The entries of the following table give the work function and density of states near the Fermi level of 11 films with (001) faces, as computed with RPBE in VASP. The crystal structures were not relaxed with the method used for the properties but, in a preceding step, with PBE.

```
crystal        crystal structure                     film  work function (eV)  DOS within 0.2 eV of the Fermi level (states/eV per atom)
Ni3Pt(001)                  C2/c                    7.3 Å                 4.9                                                        1.7
W(001)                       bcc                    9.6 Å                 4.0                                                        1.0
TiSi2(001)                  Fddd                    4.3 Å                 3.8                                                        0.8
Mn3BP2(001)                    –    9 Å, B at the surface                 4.4                                                        0.8
Ta2WSi6(001)                   –  13 Å, Ta at the surface                 4.0                                                        0.6
HfTaWSi6(001)                  –  13 Å, Hf at the surface                 3.3                                                        0.4
RhSi(001)                 P2_1/c                   10.2 Å                 4.5                                                        0.3
Cu2Au3(001)                    –  10 Å, Cu at the surface                 4.0                                                        0.3
Au(001)                        –  10 Å, Au at the surface                 4.9                                                        0.3
Cu2Ag3(001)                    –  10 Å, Cu at the surface                 4.1                                                        0.3
ZrC(001)               rock salt                   11.8 Å                 3.9                                                        0.2
```

Separating the table into the 3 crystals that contain tungsten and the rest gives mean values of the work function of 3.8 eV and 4.3 eV respectively. The work function and the density of states near the Fermi level do not appear to be related in any consistent way for these crystals.